**Computed energy above the bulk, density of states near the Fermi level and layer spacing for a set of sheets that contain sulfur**

The following table gathers calculated values of the energy above the bulk, density of states near the Fermi level and layer spacing for 6 sheets that contain sulfur. All of them come from vdW-DF-cx calculations carried out in SIESTA.

```
crystal   energy above the bulk (J/m²)  DOS within 0.2 eV of the Fermi level (states/eV per atom)  layer spacing (Å)
TaWTe2S2                           0.6                                                        0.7              6.336
VWMoS6                             0.5                                                        0.4              5.907
VSnS4                              0.4                                                        0.4              5.523
SnTeS                              0.4                                                        0.4              6.510
Al2CuS4                            0.9                                                        0.3             11.977
Nb2PdS6                            0.4                                                        0.2              5.757
```

The density of states near the Fermi level spans a range from 0.2 states/eV per atom for Nb2PdS6 to 0.7 states/eV per atom for TaWTe2S2. Knowing the energy above the bulk of a crystal here tells us little about its density of states near the Fermi level, since the two do not appear to be related in any clear way.